Calculations with LDA, run in SIESTA, supplied the maximum zone-centre phonon frequency without LO shift and minimum optical phonon frequency of the 18 crystals of two elements collected in the table below.

```
crystal     structure  max. phonon at Γ, no LO shift (cm⁻¹)  min. optical phonon at Γ (cm⁻¹)
Ge4C             Imma                                666.45                          −711.86
PtGe2            Cmce                                247.68                            60.61
AlW3            Pm-3n                                353.09                           121.89
WO3         ReO3 type                                617.29                          −220.38
MoO2              R3m                                732.29                           490.83
Ta3W            Fm-3m                                188.92                           154.50
Bi2O3           Fd-3m                                585.10                            45.39
Te8Se              C2                                164.44                            34.99
Co3N4           Fd-3m                                799.97                            79.45
Na2O     antifluorite                                304.15                           255.39
Si7Ge           P-4m2                                511.15                            98.17
In3Sn2           Fmmm                                103.68                            12.35
SnSb5             R32                                104.26                           −31.30
SiO2            Fd-3m                               1183.44                           −82.69
TiCu           P4/nmm                                319.68                           193.82
TiMo             Cmmm                                242.16                           181.92
LiAl3      Cu3Au type                                382.48                           219.74
RhSi            P2_13                                374.28                           117.12
```

No consistent relation between the maximum zone-centre phonon frequency without LO shift and the minimum optical phonon frequency emerges from these values.

In the table of phonon frequencies, a negative entry is the usual way of writing an imaginary frequency, and its presence tells us that the structure is not stable in this form.